## A computational survey of density, minimum direct gap and volume per atom in crystals that contain lithium

Calculated values of the density, minimum direct gap and volume per atom are presented for 18 crystals that contain lithium. The calculations were carried out with SIESTA 5.4.2 at the vdW-DF-C09 level. Unlike the other columns, the mean atomic mass is determined by the formula and not by calculation.

| crystal | structure | density (g/cm³) | minimum direct gap (eV) | mean atomic mass (u) | volume per atom (Å³) |
|---|---|---|---|---|---|
| LiH2N | I-4 | 1.222 | 3.41 | 5.74 | 7.80 |
| LiH2N | Pccn | 1.304 | 2.99 | 5.74 | 7.31 |
| LiH2N | P-42_1m | 1.346 | 3.80 | 5.74 | 7.08 |
| Li3SnC2 | Imm2 | 2.648 | 0.67 | 27.26 | 17.09 |
| LiSiNO | Pca2_1 | 2.718 | 5.59 | 16.26 | 9.93 |
| LiAlO2 | R-3m | 3.326 | 6.26 | 16.48 | 8.23 |
| Li2Te | antifluorite | 3.391 | 3.18 | 47.16 | 23.09 |
| Li6NbAsO8 | P2 | 3.864 | 3.02 | 21.09 | 9.06 |
| LiNbO3 | cubic perovskite | 4.013 | 2.38 | 29.57 | 12.23 |
| LiAlAs2O7 | C2 | 4.055 | 2.88 | 26.89 | 11.01 |
| Li2ZnGeTe2Se2 | P1 | 4.401 | 1.31 | 70.63 | 26.65 |
| LiGaAs2O7 | C2 | 4.421 | 2.44 | 30.77 | 11.56 |
| Li3Bi | P6_3/mmc | 4.488 | 0.82 | 57.45 | 21.25 |
| LiSbSO | R3m | 4.551 | 2.00 | 44.19 | 16.12 |
| LiZnN | half-Heusler | 4.949 | 0.60 | 28.78 | 9.66 |
| LiCoO2 | R-3m | 5.088 | 0.93 | 24.47 | 7.99 |
| LiRhO2 | R-3m | 6.266 | 1.39 | 35.46 | 9.40 |
| LiPb2BiO6 | R3 | 8.496 | 1.00 | 72.63 | 14.20 |

Across the table, the volume per atom spans from 7.08 Å³ in LiH2N (P-42_1m) up to 26.65 Å³ in Li2ZnGeTe2Se2. In broad terms, the volume per atom tends to be larger where the mean atomic mass is higher. One exception is LiRhO2 relative to Li3SnC2. The mean atomic mass is 35.46 u for LiRhO2 and 27.26 u for Li3SnC2, but the volume per atom of LiRhO2, 9.40 Å³, is smaller than the 17.09 Å³ of Li3SnC2. The 3 crystals that contain hydrogen have a mean volume per atom of 7.40 Å³, compared with 13.83 Å³ for the remainder.